We calculated the change in volume per atom and distance to the site's neighbours of 14 point defects in crystals that contain aluminium with PET-OMat-S, running UPET, and the values are set out in the table below.

```
crystal    crystal structure                                                                 defect  change in volume (%)  mean distance to neighbours (Å)
AlSb                  Cmc2_1  Pb-doped, +1.2% biaxial strain in the (11-20) plane, cell of 32 atoms                 1.102                           2.9856
Al6Ag                   C2/m                                             Mg-doped, cell of 28 atoms                 0.681                           2.9018
Al7Co                   P2/m                                             Cu-doped, cell of 32 atoms                -0.987                           2.7958
Al2Ni3Ag3               Pmm2                                                               12.5% Cd                 1.433                           2.7448
AlInSbP                   Cm                     25% Hg, +2.25% biaxial strain in the (11-20) plane                -0.519                           2.6766
Al2Pt           antifluorite                                             Ga-doped, cell of 48 atoms                 0.086                           2.6541
AlIn2SbP2               Imm2                                             Ge-doped, cell of 30 atoms                -1.521                           2.5791
Al4GaP5                  I-4                                             Ge-doped, cell of 30 atoms                 1.375                           2.4374
TiNbAlC                P-3m1                                                               12.5% Hf                 1.151                           2.2166
AlGa3PN3                  Cm                                                               5.56% Zn                -0.519                           2.1396
ScAlMgO4                 R3m   Sn-doped, +0.5% biaxial strain in the (0001) plane, cell of 28 atoms                 2.770                           2.0578
GaAlN2                  P3m1                                                               16.7% Ti                 1.404                           1.9812
LaAlO3                  R-3c                                                                8.33% N                 0.874                           1.9526
AlGaIn2N4                 Cm                                                               16.7% Si                -0.989                           1.8049
```

The values of the change in volume per atom were scattered without a clear pattern when set against the distance to the site's neighbours. For the 3 crystals that contain nitrogen, the mean distance to the site's neighbours was 1.9752 Å. For the rest of the table it was 2.5457 Å. The largest distance to the site's neighbours in the table was that of Pb-doped AlSb, 2.9856 Å, and the smallest was that of AlGaIn2N4 with 16.7% Si, 1.8049 Å.